For 10 films with (001) faces, the electron affinity, minimum direct gap and ionisation energy were calculated with PBE in CP2K. The results follow.

```
crystal,crystal structure,film,electron affinity (eV),minimum direct gap (eV),ionisation energy (eV)
SiGe2Sn(001),C2/m,"14.2 Å, H-capped",4.1,0.598,4.5
Ge(001),diamond,"10.0 Å, H-capped",3.9,0.947,4.8
Si(001),diamond,"20.5 Å, H-capped",3.8,1.000,4.8
HfO2(001),–,"8 Å, Hf at the surface",1.9,3.345,5.2
GaBiO3(001),C2/m,6.9 Å,3.1,2.451,5.3
MgHf2O5(001),Cmcm,10.5 Å,1.8,3.927,5.5
AgCl(001),rock salt,5.6 Å,4.5,2.223,5.8
SrI2(001),Pnma,12.8 Å,3.5,3.360,6.8
BiAsO4(001),I4_1/a,11.9 Å,5.2,2.431,7.4
SiO2(001),P4_12_12,10.7 Å,4.6,3.584,8.2
```

Of all entries, SiO2(001) has the highest ionisation energy, at 8.2 eV. SiGe2Sn(001) has the lowest, at 4.5 eV. Where the minimum direct gap is larger, the ionisation energy is mostly higher too. The trend does not hold for HfO2(001) against AgCl(001). Although HfO2(001) has a larger minimum direct gap, 3.345 eV compared with 2.223 eV, its ionisation energy of 5.2 eV is lower than the 5.8 eV of AgCl(001). HfO2(001) and SrI2(001) are close in minimum direct gap, at 3.345 eV and 3.360 eV, yet well apart in ionisation energy, at 5.2 eV and 6.8 eV.